Overview of formation energy, density and mean nearest-neighbour distance for crystals that contain titanium

The table below lists the formation energy, density and mean nearest-neighbour distance of 9 crystals that contain titanium, all calculated with SevenNet-l3i5 in SevenNet.

| crystal | formation energy (eV/atom) | density (g/cm³) | mean nearest-neighbour distance (Å) |
|---|---|---|---|
| TiSiN2O (Cc) | -1.7466 | 2.76 | 1.720 |
| TiAlSb2 (P-4m2) | -0.0267 | 4.27 | 2.709 |
| Ti3TaSi8 (C222) | -0.5553 | 5.30 | 2.547 |
| HfTiGe2O8 (C2/m) | -2.4157 | 6.46 | 1.943 |
| PbTiO3 (I4/m) | -2.3214 | 6.55 | 1.935 |
| Hf2TiNbO8 (Cmm2) | -3.0935 | 7.12 | 2.044 |
| Zr2HfTiN4 (Pmm2) | -1.7173 | 8.34 | 2.254 |
| TiTaSiC (R3m) | -0.7405 | 8.36 | 2.283 |
| TiPt (CsCl type) | -0.8491 | 12.55 | 2.754 |

TiAlSb2 comes out with the highest formation energy, at -0.0267 eV/atom, while Hf2TiNbO8 has the lowest formation energy, at -3.0935 eV/atom. On the whole, the formation energy and the mean nearest-neighbour distance go up together: a higher formation energy tends to come with a larger mean nearest-neighbour distance. TiSiN2O and Hf2TiNbO8 do not follow this. The formation energy of TiSiN2O is higher (-1.7466 eV/atom versus -3.0935 eV/atom), but its mean nearest-neighbour distance of 1.720 Å is smaller than the 2.044 Å of Hf2TiNbO8.